For 8 films with (010) faces, the table gives the minimum direct gap and ionisation energy as calculated with LDA using GPAW. The crystal structures were relaxed with HSE06 beforehand.

```
crystal          crystal structure    film  minimum direct gap (eV)  ionisation energy (eV)
Ag2SnTe2Se(010)             Cmc2_1  13.4 Å                     0.24                   5.088
InAlN2(010)                 Pna2_1  10.0 Å                     1.32                   5.848
Sc2TeS2(010)                  Immm  10.1 Å                     1.37                   5.801
AlGa2As2P(010)                Imm2  11.9 Å                     1.45                   5.346
SrAgBiSe3(010)              P2_1/m   4.2 Å                     1.67                   5.346
Ba2SrS3(010)                  Immm   9.3 Å                     2.05                   4.527
CaAl2O4(010)                P2_1/m   9.4 Å                     4.04                   5.702
BaMgF4(010)                 Cmc2_1  21.9 Å                     6.44                   8.210
```

The ionisation energy does not follow the minimum direct gap in any clear way here. Of the crystals listed, BaMgF4(010) has the largest minimum direct gap, at 6.44 eV, and Ag2SnTe2Se(010) the smallest, at 0.24 eV.